Calculated maximum atomic spin moment and band gap of films that contain gadolinium

For 6 films that contain gadolinium, I calculated the maximum atomic spin moment and band gap with r2SCAN, using VASP. The values are collected below. The crystal structures had been relaxed with PBEsol before these calculations.

| crystal | crystal structure | film | max. spin moment of an atom (μB) | band gap (eV) |
|---|---|---|---|---|
| Gd2O3(0001) | P-3m1 | 17.5 Å | 6.75 | 4.3 |
| La2GdP3(001) | – | 8 Å, La at the surface | 6.79 | 0.0 |
| GdP(001) | – | 8 Å, Gd at the surface | 6.79 | 0.0 |
| KGdS2(11-20) | R-3m | 4.0 Å | 6.79 | 3.2 |
| Gd10Y5Au3Te12(001) | – | 9 Å, Gd at the surface | 6.91 | 0.0 |
| GdCl3(0001) | P6_3/m | 6.1 Å | 6.77 | 2.8 |

The band gap and the maximum atomic spin moment broadly move in opposite directions. Crystals with a larger band gap mostly have a smaller maximum atomic spin moment. Compare KGdS2(11-20) with GdCl3(0001). The band gap is 3.2 eV for KGdS2(11-20) and 2.8 eV for GdCl3(0001), so it is larger for KGdS2(11-20), yet the maximum atomic spin moment of KGdS2(11-20), 6.79 μB, is larger than the 6.77 μB of GdCl3(0001).